## Computed band gap, ionisation energy and surface energy for films that contain lead

Calculations with PBE, performed in CP2K, provide the band gap, ionisation energy and surface energy of the 11 films that contain lead shown below.

```
crystal,crystal structure,film,band gap (eV),ionisation energy (eV),surface energy (J/m²)
SnPbTe2(11-20),R-3m,9.2 Å,0.8,4.697,0.22
PbCO3(010),Pnma,5.2 Å,3.7,6.636,0.35
Cs2PbCl6(110),Fm-3m,7.7 Å,1.4,7.245,0.09
Pb6Se5S(010),C2/m,19.7 Å,0.2,4.488,0.36
PbS(110),rock salt,12.7 Å,1.1,4.543,0.32
Pb5TeS4(010),C2/m,6.5 Å,0.2,4.411,0.50
CdPbTe2(11-20),R-3m,4.5 Å,1.1,4.931,0.11
SnPb4S5(100),I4/mmm,4.2 Å,1.6,4.797,0.19
Pb3TeSe2(100),Immm,6.4 Å,1.2,4.531,0.12
Pb2PF(11-20),R-3m,8.3 Å,0.4,4.008,0.36
PbSe(001),rock salt,12.2 Å,1.1,4.546,0.17
```

Crystals with a higher ionisation energy generally have a lower surface energy. Compared with Pb3TeSe2(100), PbCO3(010) has a higher ionisation energy (6.636 eV versus 4.531 eV) but a higher surface energy (0.35 J/m² versus 0.12 J/m²), contrary to the general pattern. Pb6Se5S(010) and PbSe(001) have nearly the same ionisation energy (4.488 eV and 4.546 eV), but their surface energy differs clearly: 0.36 J/m² against 0.17 J/m². For the 4 crystals that contain sulfur, the mean surface energy comes to 0.34 J/m², whereas the other crystals average 0.20 J/m².